### The volume per atom and effective electron mass of crystals of space group R-3 that contain oxygen

What follows is a table of 15 crystals of space group R-3 that contain oxygen. For each, the volume per atom and effective electron mass come from calculations with PBEsol, carried out in GPAW 26.7.0.

| crystal | volume per atom (Å³) | electron mass (mₑ) |
|---|---|---|
| Cd2SiGeO6 | 9.809 | 0.2 |
| LaCd2SbO6 | 13.943 | 0.3 |
| Ba2BiSbO6 | 15.570 | 0.4 |
| CaSnO3 | 13.317 | 0.4 |
| LaZn2SbO6 | 13.438 | 0.4 |
| InTlB2O6 | 10.954 | 0.4 |
| Ba2SrTeO6 | 15.694 | 0.5 |
| AlInB2O6 | 9.157 | 0.6 |
| Bi2TeO6 | 15.370 | 0.6 |
| Ba2SrWO6 | 15.653 | 0.8 |
| Y2ScAlO6 | 11.254 | 0.8 |
| CaPbC2O6 | 13.301 | 1.2 |
| BaZrB2O6 | 12.980 | 1.3 |
| CaMgC2O6 | 10.639 | 1.7 |
| CaMnC2O6 | 11.111 | 1.8 |

In this table, the effective electron mass and the volume per atom show no clear relation to each other.